## Computed band gap, effective hole mass and effective electron mass of selected crystals that contain gallium

This table gives band gap, effective hole mass and effective electron mass for 8 crystals that contain gallium. None of these values are measured. They come from vdW-DF-C09 calculations carried out in SIESTA. Structural relaxation was done beforehand with PBEsol. Unlike the other columns, the mean atomic mass follows from the chemical formula and needs no calculation.

| crystal | mean atomic mass (u) | band gap (eV) | hole mass (mₑ) | electron mass (mₑ) |
|---|---|---|---|---|
| GaAlAs2 (Pmc2_1) | 62 | 1.07 | 0.196 | 0.09 |
| Ga5In3N8 (Pm) | 50 | 0.81 | 0.252 | 0.10 |
| Al2GaIn3N6 (P3m1) | 46 | 0.67 | 0.335 | 0.11 |
| Ga5In3P8 (Pm) | 59 | 1.12 | 0.215 | 0.14 |
| Ga3AlN4 (Pm) | 37 | 2.47 | 0.490 | 0.21 |
| Y2Sc2AlGaN6 (C2) | 37 | 0.70 | 0.430 | 0.32 |
| GaAlP2 (P-4m2) | 40 | 1.49 | 0.277 | 0.43 |
| Sc2Ga3Sb5 (Imm2) | 91 | 0.49 | 0.927 | 0.50 |

The effective electron mass ranges from 0.09 mₑ for GaAlAs2 to 0.50 mₑ for Sc2Ga3Sb5. The effective electron mass and the effective hole mass tend to go together in this table: a larger effective electron mass usually comes with a larger effective hole mass. The trend does not hold for GaAlP2 and Ga3AlN4. The effective electron mass is 0.43 mₑ for GaAlP2 and 0.21 mₑ for Ga3AlN4, while the effective hole mass is 0.277 mₑ and 0.490 mₑ respectively, so the effective hole mass of GaAlP2 is smaller. Averaged over the 3 crystals that contain indium, the effective electron mass is 0.12 mₑ. For the remaining crystals the mean is 0.31 mₑ.